# Computed values of maximum zone-centre phonon frequency without LO shift, volume per atom and band gap for crystals that contain sodium

For 9 crystals that contain sodium, the maximum zone-centre phonon frequency without LO shift, volume per atom and band gap given below were calculated with r2SCAN, using the unnamed plane-wave code.

```
crystal     structure  max. phonon at Γ, no LO shift (cm⁻¹)  volume per atom (Å³)  band gap (eV)
NaPN2           I-42d                                1109.9                  10.7            5.3
Na2NiO2          Immm                                 614.8                  12.1            1.3
Na3CrF6         P-31c                                 609.2                  13.4            3.8
Na3CrCl6        P-31c                                 348.9                  24.1            2.8
Na3CrBr6        P-31c                                 276.6                  28.7            2.4
Na3CrI6         P-31c                                 223.6                  36.7            1.6
NaHgP          P6_3mc                                 219.4                  25.5            0.0
NaAu2     cubic Laves                                 203.6                  20.2            0.0
K2Na3Br5       I4/mmm                                 197.1                  30.6            4.8
```

The table shows a tendency for the maximum zone-centre phonon frequency without LO shift and the volume per atom to vary in opposite directions. Although Na3CrBr6 has a higher maximum zone-centre phonon frequency without LO shift than NaAu2 (276.6 cm⁻¹ and 203.6 cm⁻¹), its volume per atom of 28.7 Å³ is larger than the 20.2 Å³ of NaAu2.